The elastic constant C44, Young's modulus and elastic constant C12 given here for 10 crystals that contain arsenic come from PET-OMat-S calculations in UPET 0.3.1. The formula, not the calculation, gives the mean atomic mass.

| crystal | structure | mean atomic mass (u) | C44 (GPa) | Young's modulus (GPa) | C12 (GPa) |
|---|---|---|---|---|---|
| Mg2HgAs2 | P3m1 | 79.81 | 15 | 39 | 50.2 |
| Ga2InBiAs2 | P3m1 | 102.18 | 19 | 46 | 26.9 |
| Ba2InAsO6 | P4/mmm | 56.04 | 61 | 169 | 79.3 |
| Al2Ga3As2P3 | R3m | 50.59 | 39 | 110 | 42.2 |
| NbCrW2As2 | P4mm | 110.40 | 82 | 249 | 142.8 |
| KGeAsCl2 | P-6m2 | 51.51 | 5 | 14 | 20.9 |
| In4SbAs3 | P3m1 | 100.73 | 16 | 53 | 32.6 |
| Al5AsP4 | I-4 | 33.37 | 58 | 115 | 49.1 |
| Mg3Fe3As4 | P-43m | 54.01 | 26 | 70 | 42.6 |
| In2BSb2As | P3m1 | 93.15 | 20 | 57 | 31.3 |

A higher Young's modulus tends to go with a higher elastic constant C44. Against this, In4SbAs3 has a higher Young's modulus than Ga2InBiAs2 (53 GPa against 46 GPa) but a lower elastic constant C44 (16 GPa against 19 GPa). NbCrW2As2 has the highest elastic constant C44 in the table (82 GPa), KGeAsCl2 the lowest elastic constant C44 (5 GPa).